### Formation energy and minimum optical phonon frequency of crystals of space group Immm, calculated values

I computed the formation energy and minimum optical phonon frequency for 14 crystals of space group Immm with PBEsol, using the unnamed plane-wave code, and collect the results in the following table.

| crystal | formation energy (eV/atom) | min. optical phonon at Γ (cm⁻¹) |
|---|---|---|
| CrB4 | -0.3469 | 401 |
| VNi2 | -0.2679 | 191 |
| VMo3 | -0.1017 | 188 |
| Y2Sc3N5 | -1.9242 | 141 |
| Zr2HfN3 | -1.9209 | 140 |
| Mn5CoSi6 | -0.3415 | 117 |
| SrZn2O3 | -1.8931 | 85 |
| In3Pd | -0.2414 | 48 |
| Mn5In6Co | 0.2051 | 47 |
| Hf2GeSnO8 | -2.5855 | 47 |
| Sr3Zn4Sb4 | -0.4861 | 21 |
| Ge3SeS2 | -0.2634 | -97 |
| Mg3RuC4 | 0.2156 | -102 |
| TaAl2N3O | -0.5485 | -482 |

The formation energy is highest for Mg3RuC4, with 0.2156 eV/atom, and lowest for Hf2GeSnO8, with -2.5855 eV/atom. No clear tendency links the formation energy to the minimum optical phonon frequency among these crystals.

In the table I list one phonon frequency as negative. That is how an imaginary frequency is written, and it means the structure is not stable in this form.